Density of states near the Fermi level, distance to the site's neighbours and substitution energy of selenium-doped crystals

The density of states near the Fermi level, distance to the site's neighbours and substitution energy of 11 selenium-doped crystals were calculated with VASP 6.6.1 at the PBEsol level and are collected in the table.

| crystal | crystal structure | defect | DOS within 0.4 eV of the Fermi level (states/eV per atom) | mean distance to neighbours (Å) | substitution energy (eV) |
|---|---|---|---|---|---|
| PdPtTe4 | P-3m1 | Se-doped, cell of 24 atoms | 0.44 | 2.589 | 0.15 |
| Mg2AsH | P4/mmm | Se-doped, cell of 32 atoms | 0.07 | 2.855 | −0.89 |
| TaNb2N3 | P-6m2 | Se-doped, cell of 24 atoms | 0.13 | 2.383 | 4.76 |
| Zr4CN3 | P2/m | Se-doped, cell of 32 atoms | 0.27 | 2.517 | 3.68 |
| SrAg4Sb2 | R-3m | Se-doped, cell of 28 atoms | 0.21 | 3.098 | −0.35 |
| ZrTaCN | P4/mmm | Se-doped, cell of 32 atoms | 0.32 | 2.492 | 4.79 |
| BaPd2P2 | Fmmm | Se-doped, cell of 30 atoms | 0.37 | 2.543 | −0.07 |
| Al2Bi2Te3 | R-3m | Se-doped, cell of 28 atoms | 0.27 | 2.543 | −0.55 |
| ZrHfN2 | P4/mmm | Se-doped, cell of 32 atoms | 0.31 | 2.505 | 4.82 |
| CdGeAsP | R3m | Se-doped, cell of 28 atoms | 0.35 | 2.575 | −0.93 |
| TaNbN2 | Pmm2 | Se-doped, cell of 24 atoms | 0.12 | 2.386 | 5.07 |

Se-doped SrAg4Sb2 has the largest distance to the site's neighbours in the table (3.098 Å), and Se-doped TaNb2N3 the smallest distance to the site's neighbours (2.383 Å). Crystals with a higher substitution energy tend to have a smaller distance to the site's neighbours. Compare Se-doped SrAg4Sb2 and Se-doped CdGeAsP: −0.35 eV against −0.93 eV for the substitution energy, but 3.098 Å against 2.575 Å for the distance to the site's neighbours, so the distance to the site's neighbours of Se-doped SrAg4Sb2 is larger despite its higher substitution energy. Se-doped PdPtTe4 and Se-doped Al2Bi2Te3 go against the tendency too. Although the substitution energy of Se-doped PdPtTe4 (0.15 eV) is higher than that of Se-doped Al2Bi2Te3 (−0.55 eV), the distance to the site's neighbours of Se-doped PdPtTe4 (2.589 Å) is larger than that of Se-doped Al2Bi2Te3 (2.543 Å). Averaged over the 5 crystals that contain nitrogen, the distance to the site's neighbours is 2.457 Å. For the others it is 2.700 Å.

Defect energies refer to neutral defects, with atoms exchanged with the pure elements.